Crystals that contain copper and their density, formation energy and volume per atom

For 10 crystals that contain copper we compute the density, formation energy and volume per atom with PBE+D3(BJ), using CP2K, and collect the results in the table below. Unlike the other columns, the mean atomic mass requires no calculation, since the formula determines it.

| crystal | structure | density (g/cm³) | mean atomic mass (u) | formation energy (eV/atom) | volume per atom (Å³) |
|---|---|---|---|---|---|
| GaCuBr4 | P2/m | 5.027 | 75.48 | -0.81 | 24.9 |
| CuAg5Ge2 | Pm | 9.503 | 93.52 | 0.09 | 16.3 |
| AlCuBr2Cl2 | Cm | 3.836 | 53.54 | -1.05 | 23.2 |
| GaCuCl4 | P2/m | 3.625 | 45.84 | -0.94 | 21.0 |
| Cu2AgSn | Pm | 9.312 | 88.42 | 0.08 | 15.8 |
| CuAuSn2 | P-31m | 9.791 | 124.48 | -0.06 | 21.1 |
| Al2CuS4 | R3m | 3.173 | 35.11 | -0.87 | 18.4 |
| Cu2HN | R3m | 6.141 | 35.53 | 0.59 | 9.6 |
| MgCuSn | half-Heusler | 5.742 | 68.85 | -0.11 | 19.9 |
| CuBiO3 | R-3c | 7.853 | 64.10 | -0.70 | 13.6 |

Cu2HN shows the highest formation energy in the table (0.59 eV/atom), while AlCuBr2Cl2 shows the lowest (-1.05 eV/atom). On the whole, the formation energy grows with the density, although the trend admits exceptions. Compare CuAuSn2 with Cu2HN. The density of CuAuSn2 is higher (9.791 g/cm³ against 6.141 g/cm³), while its formation energy is lower (-0.06 eV/atom against 0.59 eV/atom).